# Overview of the calculated minimum optical phonon frequency, volume per atom and formation energy of crystals of space group Pmm2 that contain antimony

Calculations with PET-OMAD-S, carried out in UPET, provided the minimum optical phonon frequency, volume per atom and formation energy of the 13 crystals of space group Pmm2 that contain antimony given in the table.

\begin{tabular}{lrrr}
\hline
crystal & min. optical phonon at Γ (cm⁻¹) & volume per atom (Å³) & formation energy (eV/atom) \\
\hline
Ca3SbAs & 69.78 & 35.14 & -0.913 \\
In4Sb3P & 36.68 & 32.01 & -0.084 \\
ScAl2InSb4 & 36.03 & 31.82 & -0.143 \\
Al2GaInSb4 & 41.14 & 30.22 & -0.102 \\
AlGa2InSb4 & 39.80 & 30.12 & -0.101 \\
Ga6Sb3AsP2 & 41.84 & 24.49 & -0.204 \\
AlGaSbP & 74.98 & 24.23 & -0.240 \\
AlGa3Sb2P2 & 51.70 & 24.12 & -0.222 \\
In3Ag3BiSb & 17.47 & 23.35 & 0.071 \\
Ga4SbAs2P & 56.41 & 23.29 & -0.268 \\
Ga3InSbP3 & 48.62 & 23.23 & -0.245 \\
Mg6GaSb & 63.51 & 21.61 & -0.095 \\
In3Ag3AuSb & -32.79 & 20.98 & -0.011 \\
\hline
\end{tabular}

The minimum optical phonon frequencies and formation energies in the table are broadly anticorrelated: crystals with a higher minimum optical phonon frequency mostly show a lower formation energy. An exception to this trend is Mg6GaSb: its minimum optical phonon frequency is higher than that of Ga6Sb3AsP2 (63.51 cm⁻¹ vs 41.84 cm⁻¹), yet its formation energy is higher (-0.095 eV/atom vs -0.204 eV/atom). The 3 crystals that contain arsenic have a mean formation energy of -0.462 eV/atom, whereas the mean for the remaining crystals is -0.117 eV/atom. By convention, imaginary phonon frequencies are reported as negative values in the table. Any such value indicates that the structure is unstable in the form considered.